## Calculated density of states near the Fermi level and work function for films that contain vanadium

The density of states near the Fermi level and work function in the following table were computed in CP2K with PBE, for 10 films that contain vanadium. The relaxation of the structures was done separately, with PBEsol, before these calculations.

| crystal | crystal structure | film | DOS within 0.2 eV of the Fermi level (states/eV per atom) | work function (eV) |
|---|---|---|---|---|
| VMo3(010) | Cmmm | 4.4 Å | 1.1 | 4.2 |
| Ta2VW3(010) | Cmmm | 6.8 Å | 0.9 | 5.0 |
| VW(010) | Cmmm | 8.8 Å | 0.9 | 4.8 |
| NbVS4(100) | Cmmm | 4.1 Å | 0.9 | 5.4 |
| V2SiC(11-20) | R-3m | 5.7 Å | 0.8 | 3.9 |
| HfVN2(11-20) | P-6m2 | 5.9 Å | 0.7 | 3.7 |
| ScVSi4(110) | F222 | 6.2 Å | 0.7 | 4.0 |
| NbVN2(110) | Cmc2_1 | 7.9 Å | 0.6 | 2.7 |
| VRuO4(100) | Cmmm | 6.5 Å | 0.5 | 5.3 |
| VW2Si6(001) | Immm | 19.0 Å | 0.4 | 4.9 |

Knowing the work function of one of these crystals doesn't tell you much about its density of states near the Fermi level. Of all the crystals here, NbVS4(100) has the largest work function (5.4 eV), while NbVN2(110) has the smallest (2.7 eV).